## Table of change in volume per atom, density of states near the Fermi level and distance to the site's neighbours: point defects in crystals that contain germanium

We calculated the change in volume per atom, density of states near the Fermi level and distance to the site's neighbours of 12 point defects in crystals that contain germanium with PBE, using the unnamed plane-wave code. The results are collected in the table.

```
crystal      crystal structure                                                               defect  change in volume (%)  DOS within 0.4 eV of the Fermi level (states/eV per atom)  mean distance to neighbours (Å)
Ti3WSi3Ge                   Pm                                                             16.7% Al                  0.56                                                      0.589                            2.818
Ni3PdSi2Ge2                 Pm                                                               25% Bi                  6.44                                                      0.371                            2.804
LaIrGe3                   I4mm                                                             16.7% Ga                 −0.12                                                      0.335                            2.621
WGe2                      Immm  Ta-doped, +0.8% biaxial strain in the (100) plane, cell of 27 atoms                  0.31                                                      0.314                            2.762
Si5Ge3Sn6                   Cm                                                             16.7% Sb                  0.62                                                      0.249                            2.818
GePb3C2                   P3m1                                                              5.56% B                 −0.17                                                      0.247                            2.395
TaW3Si7Ge                   Cm                                                             11.1% Ti                  0.31                                                      0.244                            2.644
Si2GeSnC2                 P3m1                                            N-doped, cell of 36 atoms                  0.21                                                      0.187                            1.826
Ge3C                      C2/m                                                             16.7% Sb                  8.40                                                      0.184                            2.250
Ge7Sn                     Amm2                                           Al-doped, cell of 32 atoms                 −1.50                                                      0.121                            2.477
Si3Ge5Sn2                  R3m                                           Al-doped, cell of 30 atoms                 −1.78                                                      0.102                            2.513
Si2GeC                  Pmn2_1                                                                25% B                  2.70                                                      0.089                            2.016
```

The change in volume per atom ranges from −1.78 % for Al-doped Si3Ge5Sn2 to 8.40 % for Ge3C with 16.7% Sb. Sorting the crystals by density of states near the Fermi level does not bring the change in volume per atom into any recognisable order. Although N-doped Si2GeSnC2 and Ge3C with 16.7% Sb agree closely in density of states near the Fermi level (0.187 states/eV per atom, 0.184 states/eV per atom), they differ clearly in change in volume per atom (0.21 %, 8.40 %).